## Minimum optical phonon frequency, maximum zone-centre phonon frequency without LO shift and formation energy of crystals that contain cobalt

The table below lists the minimum optical phonon frequency, maximum zone-centre phonon frequency without LO shift and formation energy of 16 crystals that contain cobalt, all calculated with HSE06 in the unnamed plane-wave code.

```
crystal               min. optical phonon at Γ (cm⁻¹)  max. phonon at Γ, no LO shift (cm⁻¹)  formation energy (eV/atom)
CoPdO2 (R-3m)                                  172.44                                 753.6                      -1.093
CaCo2O6 (P-31m)                              -1332.40                                 709.3                      -1.093
Nb2CoSi2 (Immm)                                122.44                                 490.9                      -0.666
NbAl5Co4 (P4/mmm)                              102.53                                 446.7                      -0.437
Al3Co4Si (R3)                                  162.65                                 440.3                      -0.277
Al3Co2 (P-3m1)                                 211.76                                 384.5                      -0.218
AlCo2Ge2 (P-3m1)                               158.00                                 357.8                      -0.097
Nb2Co3Mo (R-3m)                                 82.14                                 345.1                       0.288
V7Co (I4/mmm)                                  135.56                                 337.8                      -0.034
Al2Co (antifluorite)                           271.00                                 333.9                      -0.079
CoS (NiAs type)                                141.08                                 325.7                      -0.255
MnCoPtGe (F-43m)                               152.33                                 238.2                      -0.580
Hf2Co (I4/mcm)                                  72.01                                 226.8                      -0.066
CoAuSn (I4/mmm)                                 67.93                                 226.1                       0.303
Co2Sn3Pb (Fmm2)                                 89.23                                 215.2                       0.280
CoCuAgSn (Pmmm)                                 73.85                                 208.1                       0.334
```

- Splitting the table, the 3 entries that contain tin come out at a mean formation energy of 0.306 eV/atom, compared with -0.354 eV/atom for the remainder.
- In most cases, the crystals with a higher formation energy show a lower maximum zone-centre phonon frequency without LO shift.
- Counterexample: AlCo2Ge2, formation energy -0.097 eV/atom, maximum zone-centre phonon frequency without LO shift 357.8 cm⁻¹, against MnCoPtGe, formation energy -0.580 eV/atom, maximum zone-centre phonon frequency without LO shift 238.2 cm⁻¹. The formation energy is higher for AlCo2Ge2, the maximum zone-centre phonon frequency without LO shift higher.
- Another pair that does not follow the trend is Nb2Co3Mo and CoS. The higher formation energy belongs to Nb2Co3Mo, 0.288 eV/atom against -0.255 eV/atom, but Nb2Co3Mo has the higher maximum zone-centre phonon frequency without LO shift, 345.1 cm⁻¹ against 325.7 cm⁻¹.

When a phonon frequency in this table is negative, read it as imaginary. That is a sign the structure does not hold in this form.